A table of minimum direct gaps for crystals that contain calcium

Below are the minimum direct gaps of 12 crystals that contain calcium. They come from HSE03 calculations in VASP 6.6.1. Structural relaxation was done separately, with r2SCAN. The mean atomic mass comes from the chemical formula, not from the calculations.

```
crystal                    mean atomic mass (u)  minimum direct gap (eV)
Ca4As2Se (P-6m2)                          55.59                    0.679
SrCaAsI (Pmm2)                            82.38                    1.532
Ca2ScTaO6 (P4/mmm)                        40.21                    3.128
BaCaSn2O6 (Amm2)                          51.08                    3.385
BaCaTi2O6 (Pmm2)                          36.91                    3.474
CaTiO3 (cubic perovskite)                 27.19                    3.624
BaCaTi2O6 (Amm2)                          36.91                    3.757
CaCo2O4 (Pmmn)                            31.71                    3.807
Ca3WO6 (R-3)                              40.01                    4.413
BaCaZr2O6 (Amm2)                          45.59                    5.062
BaCaHf2O6 (Amm2)                          63.04                    5.386
CsCaF3 (cubic perovskite)                 46.00                    8.944
```

No clear trend connects the mean atomic mass with the minimum direct gap in this set. CsCaF3 has the largest minimum direct gap, 8.944 eV. Ca4As2Se has the smallest minimum direct gap, 0.679 eV.